The data set contains 7 films with (110) faces that contain carbon. For each, the band gap, electron affinity and ionisation energy were calculated with HSE06@PBE, using GPAW 26.7.0. All calculations start from structures previously relaxed with PBE.

```
crystal       crystal structure              film  band gap (eV)  electron affinity (eV)  ionisation energy (eV)
GeSiC2(110)               I-42d   7.9 Å, H-capped            3.2                   2.230                     5.4
Si3GeC2(110)             C222_1             9.1 Å            1.0                   3.920                     4.9
SiSnC2(110)               I-42d            10.1 Å            1.2                   4.386                     5.6
SnC(110)            zinc blende   3.6 Å, H-capped            3.8                   1.757                     5.5
SiC(110)            zinc blende  20.1 Å, H-capped            2.5                   3.173                     5.6
NaC(110)               I4_1/acd            12.0 Å            4.4                   1.431                     5.9
HfC(110)            zinc blende             7.1 Å            1.0                   2.698                     3.7
```

Of the crystals listed, SiSnC2(110) has the largest electron affinity (4.386 eV) and NaC(110) the smallest (1.431 eV). As a tendency, the electron affinity is smaller for crystals whose band gap is larger. The tendency does not hold for SiSnC2(110) and HfC(110). Although the band gap of SiSnC2(110) is larger (1.2 eV compared with 1.0 eV), its electron affinity, 4.386 eV, is larger than that of HfC(110), 2.698 eV. For the 4 crystals that contain silicon, the electron affinity averages 3.427 eV. The other crystals average 1.962 eV.